**Results for crystals that contain selenium: mean nearest-neighbour distance and density**

You'll find 18 crystals that contain selenium listed below together with their mean nearest-neighbour distance and density, each calculated with LDA using VASP 6.6.1.

| crystal | structure | mean nearest-neighbour distance (Å) | density (g/cm³) |
|---|---|---|---|
| NiPdSeO | R3m | 2.05 | 8.039 |
| AlTlCu2SeS3 | P1 | 2.30 | 5.517 |
| GaCuSe2 | I-42d | 2.37 | 5.784 |
| NiSe2 | Pa-3 | 2.40 | 7.418 |
| CuSe2 | Pa-3 | 2.41 | 6.837 |
| SiSe2 | rutile | 2.41 | 5.011 |
| ZnPt2Se3 | P-3m1 | 2.48 | 10.251 |
| PdSe2 | Pa-3 | 2.50 | 7.724 |
| Zr2TiSe3S3 | P3m1 | 2.53 | 4.927 |
| GaCuSe2 | I4_1/amd | 2.57 | 6.985 |
| Li2Ag4Se3 | P-3m1 | 2.61 | 6.957 |
| In16Se5S7 | Pm | 2.62 | 5.864 |
| Cd6Hg2Te6SeS | R3m | 2.66 | 6.480 |
| In2Se3 | R-3m | 2.69 | 6.496 |
| Sb2Se3 | R-3m | 2.82 | 6.253 |
| BiSb3Se6 | R3m | 2.83 | 6.716 |
| Sn5SeS4 | I4/mmm | 2.84 | 5.620 |
| Pb3TeSe2 | P-3m1 | 3.06 | 8.580 |

I can't see any clear relation between mean nearest-neighbour distance and density in this table. ZnPt2Se3 and PdSe2 have almost the same mean nearest-neighbour distance (2.48 Å and 2.50 Å), but their density differs clearly (10.251 g/cm³ against 7.724 g/cm³). The mean nearest-neighbour distance ranges from 2.05 Å for NiPdSeO up to 3.06 Å for Pb3TeSe2.

Bear in mind that LDA tends to underestimate volumes slightly, so the densities it gives are a touch high. Whether all of these crystals can be made is not something calculations like these can settle. Some of them exist only on paper.